We calculate Drude plasma energy and product of resistivity and mean free path for 8 crystals of two elements with LDA (VWN), running FLEUR MaX-R8.1, and list the results below. Before these calculations, another method, PBE, relaxes the crystal structures. The mean atomic mass follows from the formula of each crystal and is no output of the calculations.

| crystal | Drude plasma energy (eV) | mean atomic mass (u) | resistivity × mean free path (×10⁻¹⁶ Ω m²) |
|---|---|---|---|
| InSb (CsCl type) | 9.2 | 118.29 | 7.23 |
| AlIr (CsCl type) | 4.4 | 109.60 | 22.41 |
| InRh (CsCl type) | 4.8 | 108.86 | 12.10 |
| RhRu (P4/mmm) | 9.3 | 101.99 | 3.81 |
| NbV (CsCl type) | 8.2 | 71.92 | 3.69 |
| MgAg (CsCl type) | 8.4 | 66.09 | 9.28 |
| AlRu (CsCl type) | 7.7 | 64.03 | 5.63 |
| MoC (WC type) | 4.2 | 53.98 | 16.46 |

- We see a general tendency for a higher Drude plasma energy to go with a smaller product of resistivity and mean free path.
- InSb and NbV do not fit the tendency. With the higher Drude plasma energy (9.2 eV against 8.2 eV), InSb still has the larger product of resistivity and mean free path (7.23 ×10⁻¹⁶ Ω m² against 3.69 ×10⁻¹⁶ Ω m²).
- The Drude plasma energy is highest for RhRu (9.3 eV) and lowest for MoC (4.2 eV).